You'll find 6 iron-doped crystals that contain sulfur listed below together with their maximum atomic spin moment, substitution energy, gap between filled and empty levels and distance to the site's neighbours, each calculated with r2SCAN+rVV10 using the unnamed code.

| crystal | crystal structure | defect | max. spin moment of an atom (μB) | substitution energy (eV) | gap between filled and empty levels (eV) | mean distance to neighbours (Å) |
|---|---|---|---|---|---|---|
| Cu2ZnSnS4 | I-42m | Fe-doped, cell of 32 atoms | 3.275 | 0.77 | 0.31 | 2.2978 |
| CuInS2 | I-42d | Fe-doped, cell of 32 atoms | 3.603 | 0.65 | 0.27 | 2.3044 |
| MoS2 | P6_3/mmc | Fe-doped, +0.75% biaxial strain in the (0001) plane, cell of 24 atoms | 2.341 | 3.25 | 0.10 | 2.3428 |
| Cu2SiS3 | Cc | Fe-doped, cell of 36 atoms | 3.426 | 0.54 | 0.00 | 2.2575 |
| WMoSeS3 | P3m1 | Fe-doped, cell of 24 atoms | 2.455 | 3.23 | 0.00 | 2.3574 |
| WS2 | P6_3/mmc | Fe-doped, cell of 24 atoms | 2.577 | 3.07 | 0.00 | 2.3723 |

- The substitution energy is highest for Fe-doped MoS2, at 3.25 eV, and lowest for Fe-doped Cu2SiS3, at 0.54 eV.
- In most cases a higher substitution energy goes with a smaller maximum atomic spin moment, although there are exceptions.
- Take Fe-doped CuInS2 and Fe-doped Cu2SiS3, which do not fit: the substitution energy of Fe-doped CuInS2 is higher (0.65 eV, against 0.54 eV for Fe-doped Cu2SiS3), whilst its maximum atomic spin moment is larger (3.603 μB, against 3.426 μB).

For clarity, the defects are neutral and their energies assume atoms are exchanged with the pure elements.